Calculated elastic constant C44 and formation energy of crystals of four elements

All values below come from PET-OMAD-S calculations in UPET 0.3.1 and give the elastic constant C44 and formation energy of 12 crystals of four elements.

\begin{tabular}{lrrr}
\hline
crystal & structure & C44 (GPa) & formation energy (eV/atom) \\
\hline
In3AgAs2Se2 & P-4m2 & 26.4 & -0.28 \\
TiNb2CN2 & P3m1 & 171.6 & -1.22 \\
Zn3Cd2Te3Se2 & R3m & 17.1 & -0.45 \\
ScNbCS & R3m & 111.5 & -1.17 \\
HfTa2CN2 & P3m1 & 186.2 & -1.20 \\
InCuSn2P4 & I-4 & 42.2 & -0.11 \\
AlGa2SbP2 & P3m1 & 32.4 & -0.29 \\
ZnAlInSe4 & I-4 & 27.6 & -0.68 \\
GaTlAsP & R3m & 25.1 & -0.05 \\
Ga3In2As4P & R3m & 26.9 & -0.25 \\
HfTi2C2N & P-3m1 & 193.6 & -1.29 \\
Al2GaBN4 & P3m1 & 100.6 & -0.99 \\
\hline
\end{tabular}

A higher elastic constant C44 mostly comes with a lower formation energy. Compare InCuSn2P4 with Zn3Cd2Te3Se2: the elastic constant C44 of InCuSn2P4 is higher at 42.2 GPa (against 17.1 GPa), but its formation energy of -0.11 eV/atom is higher than the -0.45 eV/atom of Zn3Cd2Te3Se2. The 4 crystals that contain carbon have a mean formation energy of -1.22 eV/atom, the rest -0.39 eV/atom.